## Calculated distance to the site's neighbours and change in volume per atom for point defects in crystals that contain nitrogen

The following table holds calculated values of the distance to the site's neighbours and change in volume per atom for 13 point defects in crystals that contain nitrogen. The calculations were done with PET-MAD-S 1.6 in UPET.

```
crystal	crystal structure	defect	mean distance to neighbours (Å)	change in volume (%)
Ta2W3N5	P-6m2	Hf-doped, cell of 40 atoms	2.27	0.76
VN	NiAs type	5.56% O	2.10	0.51
Hf4CN3	Pm-3m	Ta-doped, cell of 32 atoms	2.28	-0.60
BN	I-4m2	25% Si, −2% biaxial strain in the (001) plane	1.68	7.40
Sn3P2N2	P2_1/m	C-doped, cell of 28 atoms	2.41	-4.16
TiMoN	I-4m2	10% C, +0.8% biaxial strain in the (001) plane	2.11	0.51
In2AsN	P3m1	12.5% Si	2.52	3.44
ZrHf2TiN4	Cmmm	6.25% O	2.31	0.13
Ta2Nb2P3N	C2	16.7% Si	2.48	1.00
Ti12AlIn3N4	Im-3m	25% C	2.09	0.72
Sc3AlIn2N6	Cm	16.7% O	2.30	0.60
Zr3TiN2	Amm2	Ta-doped, cell of 24 atoms	2.19	-1.36
ZrHfTiN3	P3m1	16.7% P	2.61	8.49
```

The distance to the site's neighbours ranges from 1.68 Å for BN with 25% Si to 2.61 Å for ZrHfTiN3 with 16.7% P. Within this table, the change in volume per atom gives no clear indication of the distance to the site's neighbours.